Sheets that contain gallium: ionisation energy and electron affinity

Below are the ionisation energy and electron affinity of 7 sheets that contain gallium. Each value was computed with r2SCAN+D4 in VASP 6.6.1. The structures used here come from an earlier relaxation with PBE+D3(BJ).

```
crystal           form  ionisation energy (eV)  electron affinity (eV)
Ga5InTe6  single layer                     5.2                     3.5
GaTe      single layer                     5.6                     3.7
Ga2SeS        4 layers                     5.6                     3.8
GaS           4 layers                     5.9                     3.9
GaSe      single layer                     6.1                     3.6
GaInS2        2 layers                     6.1                     4.1
GaInSe2   single layer                     6.2                     4.1
```

In most of the table, where the electron affinity is larger, the ionisation energy is higher as well. Compare Ga2SeS (electron affinity 3.8 eV, ionisation energy 5.6 eV) with GaSe (electron affinity 3.6 eV, ionisation energy 6.1 eV). The electron affinity is larger for Ga2SeS, but the ionisation energy is lower, contrary to the tendency.